The table gives calculated values for 10 crystals of space group Cm. It shows the transverse speed of sound, volume per atom, Poisson's ratio and Young's modulus. We used SevenNet-0 in SevenNet for all of them.

```
crystal     transverse speed of sound (km/s)  volume per atom (Å³)  Poisson's ratio  Young's modulus (GPa)
Hf3VO8                                  2.53                 14.13           0.3627                 121.82
TiAu4Pt4                                1.20                 16.52           0.4324                  74.79
Co2CuRu                                 1.91                 11.94           0.4081                 100.62
TaWMoSi6                                2.78                 14.05           0.3554                 173.22
MgZnCdO3                                2.56                 13.74           0.3664                  90.02
Mg2ZnCd3O6                              2.36                 14.49           0.3721                  79.76
MoAsP                                   2.37                 15.91           0.3725                 107.96
AlGaInSb3                               1.68                 32.21           0.3459                  37.74
Ge11C                                   1.80                 21.15           0.3512                  46.57
NiCu2Ir                                 2.05                 12.36           0.3709                 146.41
```

In most cases, a larger volume per atom goes with a lower Young's modulus. There may be exceptions. The trend does not hold for TaWMoSi6 and Co2CuRu. TaWMoSi6 has a volume per atom of 14.05 Å³ and Co2CuRu one of 11.94 Å³. Still, the Young's modulus of TaWMoSi6 is higher: 173.22 GPa against 100.62 GPa. Hf3VO8 and MgZnCdO3 are also an exception. Hf3VO8 has the larger volume per atom (14.13 Å³ against 13.74 Å³), but its Young's modulus is higher (121.82 GPa against 90.02 GPa).